Crystals of four elements: calculated maximum atomic spin moments

The entries of the following table give the maximum atomic spin moments of 17 crystals of four elements, as computed with HSEsol in VASP. The crystal structures were not relaxed with the method used for the properties but, in a preceding step, with PBE. The column for the mean atomic mass requires no calculation, as its values are determined by the chemical formula alone.

| crystal | structure | mean atomic mass (u) | max. spin moment of an atom (μB) |
|---|---|---|---|
| Cs2MnAuCl6 | P-3m1 | 73.04 | 4.48 |
| MnCoSO | Cm | 40.48 | 4.43 |
| LiTl2FeF6 | P-3m1 | 58.55 | 4.31 |
| ZrFe2PbO6 | R3 | 50.61 | 4.14 |
| Sr2FePtO6 | P4/mmm | 52.22 | 3.79 |
| CsCrAs2Te7 | C2 | 111.63 | 3.34 |
| CsCrP2Se7 | C2 | 72.70 | 3.10 |
| KLaCrO4 | Cmmm | 42.00 | 2.72 |
| BaCo2Bi2O | P4/mmm | 114.86 | 2.16 |
| Ba2HfCrO6 | P4/mmm | 60.11 | 2.08 |
| KLaCrO4 | I4mm | 42.00 | 2.04 |
| V2AsPO8 | Amm2 | 27.98 | 1.88 |
| La2MgMoO6 | R-3 | 49.41 | 1.60 |
| Ba2LaIrO6 | R-3 | 70.18 | 1.28 |
| Ba2HfVO6 | P4/mmm | 60.01 | 0.97 |
| Ce2LuScO6 | P3m1 | 59.62 | 0.97 |
| Cs2Cu2I3Cl3 | Cm | 88.00 | 0.56 |

Of the crystals listed, Cs2MnAuCl6 has the largest maximum atomic spin moment (4.48 μB), while the smallest maximum atomic spin moment belongs to Cs2Cu2I3Cl3 (0.56 μB). Neither a rising nor a falling tendency of the maximum atomic spin moment with the mean atomic mass can be made out in these data. For LiTl2FeF6 and Ce2LuScO6, the mean atomic mass takes almost the same value (58.55 u and 59.62 u), whereas the maximum atomic spin moment clearly does not (4.31 μB and 0.97 μB). Separating the table into the 3 crystals that contain iron and the rest gives mean values of the maximum atomic spin moment of 4.08 μB and 2.26 μB respectively.